### Point defects in crystals that contain boron: gap between filled and empty levels and maximum shift of a host atom

For 20 point defects in crystals that contain boron I calculated the gap between filled and empty levels and maximum shift of a host atom with PBE, running the calculations in VASP. The table lists the results.

```
crystal   crystal structure                                                                              defect  gap between filled and empty levels (eV)  max. shift of a host atom (Å)
Al6GaBP8              P-42m                                 P vacancy (next to 3 Al and 1 Ga), cell of 31 atoms                                     0.000                          0.374
AlBSbAs                 R3m                                                  B-on-Al antisite, cell of 28 atoms                                     0.840                          0.255
GaB3P4                P-43m                                                        Ga vacancy, cell of 31 atoms                                     0.000                          0.197
AlB5N6                 P31m                                           N vacancy (site 1 of 3), cell of 35 atoms                                     0.305                          0.385
B6P                    R-3m                                   B vacancy (next to 5 B and 1 P), cell of 27 atoms                                     0.000                          0.106
Al6GaBN8              P-42m                                          Al vacancy (site 3 of 3), cell of 31 atoms                                     0.495                          0.595
NbBO4              I4_1/amd                                                         O vacancy, cell of 35 atoms                                     0.199                          0.242
B2SbP                  P3m1                                                  P-on-Sb antisite, cell of 36 atoms                                     0.497                          0.211
BP                 wurtzite                                                    P interstitial, cell of 37 atoms                                     0.000                          1.106
BAs             zinc blende                                                         B vacancy, cell of 53 atoms                                     0.000                          0.028
B2SbAs                  R3m                                                    B interstitial, cell of 29 atoms                                     0.000                          0.832
B2AsN                 P-4m2                                                  As-on-N antisite, cell of 32 atoms                                     0.193                          0.364
Na3BN2               P2_1/c                                         Na vacancy (11-fold site), cell of 23 atoms                                     0.000                          0.477
InBSbP                  R3m                                                         P vacancy, cell of 27 atoms                                     0.000                          0.443
BaCuB2O5                 C2                                                    O interstitial, cell of 28 atoms                                     0.000                          0.559
Ca3BN3               P4/mmm                                           N vacancy (5-fold site), cell of 27 atoms                                     0.000                          0.151
B5AsP2N2                 Cm                                     P-on-B antisite (site 3 of 5), cell of 40 atoms                                     0.436                          0.471
BN                 wurtzite          H interstitial, +2.4% biaxial strain in the (0001) plane, cell of 49 atoms                                     1.038                          0.430
LiGeBO4                 I-4                                                         B vacancy, cell of 34 atoms                                     0.688                          0.184
AlBN2                    Cm  B vacancy (site 2 of 2), −0.5% biaxial strain in the (001) plane, cell of 31 atoms                                     0.000                          0.294
```

I could not find a clear link between the maximum shift of a host atom and the gap between filled and empty levels in these data. For the Na vacancy in Na3BN2 I get a maximum shift of a host atom of 0.477 Å and for the P-on-B antisite in B5AsP2N2 one of 0.471 Å, nearly the same. The gap between filled and empty levels, however, is 0.000 eV for the Na vacancy in Na3BN2 and 0.436 eV for the P-on-B antisite in B5AsP2N2.